Calculations with CHGNet 0.3.0 in the chgnet package gave mean nearest-neighbour distance and surface energy for 7 films that contain boron, as tabulated below.

| crystal | crystal structure | film | mean nearest-neighbour distance (Å) | surface energy (J/m²) |
|---|---|---|---|---|
| Al2BAsP2(100) | Imm2 | 7.3 Å | 2.10 | 0.4 |
| FeNiB2(010) | Amm2 | 7.1 Å | 1.95 | 1.6 |
| Fe2MoB4(001) | Immm | 6.2 Å | 1.94 | 1.1 |
| CrB2(11-20) | P6/mmm | 4.4 Å | 1.86 | 1.5 |
| YNi2B2C(100) | I4/mmm | 3.5 Å | 1.81 | 1.2 |
| Al2GaB3P3N3(10-10) | P31m | 4.8 Å | 1.71 | 0.6 |
| BN(11-20) | wurtzite | 7.7 Å | 1.51 | 1.2 |

Knowing mean nearest-neighbour distance gives no clear indication of surface energy for these crystals. FeNiB2(010) and Fe2MoB4(001) have nearly the same mean nearest-neighbour distance, 1.95 Å and 1.94 Å, but clearly different surface energy: 1.6 J/m² against 1.1 J/m².